We calculated the outward shift of the neighbours and defect formation energy of 12 indium vacancies with PET-OMat-S+D3(BJ), using UPET. The table shows the results.

| crystal | crystal structure | defect | mean outward shift of neighbours (Å) | defect formation energy (eV) |
|---|---|---|---|---|
| In2Ag2AsBr | Pmn2_1 | In vacancy (next to 2 Ag and 2 As), cell of 23 atoms | −0.165 | 0.635 |
| GaInTe2 | P-6m2 | In vacancy, cell of 31 atoms | −0.793 | 1.872 |
| In2SeS | R3m | In vacancy (next to 1 In and 3 Se), cell of 27 atoms | −0.805 | 2.023 |
| In5Sb3As2 | R3m | In vacancy (site 5 of 5), cell of 29 atoms | −0.659 | 2.114 |
| GaIn2Sb2As | Pm | In vacancy (site 2 of 4), cell of 23 atoms | −0.424 | 2.144 |
| Al3In2As5 | R3m | In vacancy (site 2 of 2), cell of 29 atoms | −0.438 | 2.845 |
| AlGaInP3 | Imm2 | In vacancy, cell of 29 atoms | −0.409 | 3.787 |
| Sc4In3N7 | R-3m | In vacancy (site 2 of 2), cell of 41 atoms | 0.141 | 4.030 |
| LiInSe2 | Pna2_1 | In vacancy, cell of 31 atoms | −0.532 | 4.108 |
| YSc2InN4 | I-4m2 | In vacancy, cell of 31 atoms | 0.098 | 4.517 |
| Sc3InN4 | Pm-3m | In vacancy, cell of 31 atoms | 0.055 | 4.572 |
| GaIn3N4 | P3m1 | In vacancy (site 1 of 3), cell of 31 atoms | 0.156 | 6.250 |

- Among these crystals, the outward shift of the neighbours is largest for the In vacancy in GaIn3N4 (0.156 Å) and smallest for the In vacancy in In2SeS (−0.805 Å).
- The defect formation energy and the outward shift of the neighbours tend to rise together: a higher defect formation energy usually goes with a larger outward shift of the neighbours.
- The In vacancy in LiInSe2 goes against this tendency: its defect formation energy is higher than that of the In vacancy in In2Ag2AsBr (4.108 eV against 0.635 eV), yet its outward shift of the neighbours is smaller (−0.532 Å against −0.165 Å).
- For the 4 crystals that contain nitrogen, the mean outward shift of the neighbours comes to 0.113 Å. The remaining crystals have a mean of −0.528 Å.

Each defect is neutral, and its energy is calculated for atoms exchanged with the pure elements.